Listed here are 13 films that contain arsenic with their ionisation energy, electron affinity and minimum direct gap. All values were calculated with HSEsol in VASP 6.6.1. All calculations use structures relaxed beforehand with PBE.

| crystal | crystal structure | film | ionisation energy (eV) | electron affinity (eV) | minimum direct gap (eV) |
|---|---|---|---|---|---|
| In3SbAsP(11-20) | P3m1 | 8.9 Å | 5.32 | 3.950 | 1.4 |
| In2SbAs(100) | Pmn2_1 | 6.8 Å | 5.20 | 4.319 | 0.9 |
| AlGa2Sb2As(11-20) | P3m1 | 4.3 Å | 5.57 | 3.626 | 2.1 |
| AlIn2AsP2(11-20) | P3m1 | 6.2 Å | 5.81 | 4.543 | 1.3 |
| AlGa2As3(100) | I-4m2 | 6.1 Å | 5.62 | 4.713 | 1.4 |
| Al5AsP4(11-20) | R3m | 7.9 Å | 6.16 | 4.163 | 2.2 |
| GaInSbAs(010) | Pmm2 | 11.0 Å | 4.85 | 4.122 | 0.7 |
| AlAs(110) | zinc blende | 6.1 Å | 5.86 | 4.961 | 1.2 |
| InAs(110) | zinc blende | 13.1 Å | 5.30 | 4.270 | 1.0 |
| AlGaSbAs(11-20) | P3m1 | 4.2 Å | 5.85 | 3.577 | 2.3 |
| Al3As2P(11-20) | P3m1 | 8.0 Å | 6.00 | 4.125 | 2.1 |
| Al5As4P(11-20) | R3m | 8.0 Å | 5.93 | 4.098 | 2.1 |
| Ga4SbAsP2(11-20) | – | 8 Å, As at the surface | 5.58 | 3.765 | 1.9 |

There is a tendency for the minimum direct gap to be larger where the ionisation energy is higher. For AlAs(110) and AlGa2Sb2As(11-20), the tendency is reversed. Although AlAs(110) has the higher ionisation energy (5.86 eV against 5.57 eV), its minimum direct gap of 1.2 eV is smaller than that of AlGa2Sb2As(11-20), 2.1 eV.